### Crystals that contain platinum: shear modulus, density and bulk modulus

The table holds calculated shear modulus, density and bulk modulus for 10 crystals that contain platinum. All runs used PET-MAD-S 1.6 in UPET.

\begin{tabular}{lrrr}
\hline
crystal & shear modulus (GPa) & density (g/cm³) & bulk modulus (GPa) \\
\hline
Zr2PtSnS8 (C2/m) & 25.7 & 4.531 & 44 \\
Cs2PtClF5 (I4mm) & 7.9 & 4.969 & 15 \\
LaAl3Pt (I4mm) & 37.6 & 6.753 & 80 \\
Ti2AlPt (P3m1) & 29.7 & 8.230 & 129 \\
Pt2PN3 (P2\_1) & 143.6 & 11.673 & 228 \\
Zn3Pt3Sn2 (Pmm2) & 25.7 & 12.351 & 103 \\
VPdPt (Pmmn) & 88.2 & 13.673 & 203 \\
LaPt2 (cubic Laves) & 39.3 & 14.622 & 128 \\
AlPt3 (Cu3Au type) & 90.9 & 17.173 & 213 \\
AlAuPt10AsP (Pmm2) & 60.6 & 17.281 & 195 \\
\hline
\end{tabular}

As a rule, the density is higher where the bulk modulus is higher, with some exceptions. I note an exception in Pt2PN3 and LaPt2. The bulk modulus is 228 GPa for Pt2PN3 and 128 GPa for LaPt2, and the density is 11.673 g/cm³ and 14.622 g/cm³, so the density of Pt2PN3 is lower. Likewise, Ti2AlPt and Zn3Pt3Sn2 do not follow the pattern. The higher bulk modulus belongs to Ti2AlPt (129 GPa vs. 103 GPa for Zn3Pt3Sn2), while the density of Ti2AlPt, 8.230 g/cm³, is lower than that of Zn3Pt3Sn2, 12.351 g/cm³. The bulk modulus hardly differs between Ti2AlPt (129 GPa) and LaPt2 (128 GPa), while the density does, at 8.230 g/cm³ against 14.622 g/cm³. AlAuPt10AsP has the highest density here (17.281 g/cm³), while Zr2PtSnS8 has the lowest (4.531 g/cm³).